The table lists the Young's modulus and Fermi velocity of 8 crystals of two elements, calculated with WC in GPAW 26.7.0. Unlike the other columns, the mean atomic mass requires no calculation beyond the formula.

\begin{tabular}{lrrrr}
\hline
crystal & structure & Young's modulus (GPa) & mean Fermi velocity (×10⁵ m/s) & mean atomic mass (u) \\
\hline
MnFe & CsCl type & 288.1 & 3.174 & 55.39 \\
VZn3 & Cu3Au type & 186.9 & 3.727 & 61.77 \\
ZrZn3 & Cu3Au type & 132.2 & 4.210 & 71.84 \\
CeS & rock salt & 130.2 & 1.065 & 86.09 \\
ZnAg & CsCl type & 73.2 & 14.646 & 86.62 \\
ZnAu & CsCl type & 70.7 & 15.243 & 131.18 \\
LaZn & CsCl type & 68.4 & 4.275 & 102.14 \\
LiZn & CsCl type & 44.9 & 10.515 & 36.16 \\
\hline
\end{tabular}

Ranking the crystals by Fermi velocity and by Young's modulus gives broadly opposite orders, with a higher Fermi velocity usually meaning a lower Young's modulus. Counter to this tendency, the Young's modulus of VZn3 (186.9 GPa) is higher than that of CeS (130.2 GPa), even though the Fermi velocity of VZn3 is higher (3.727 ×10⁵ m/s vs 1.065 ×10⁵ m/s). The highest Young's modulus belongs to MnFe (288.1 GPa), the lowest to LiZn (44.9 GPa).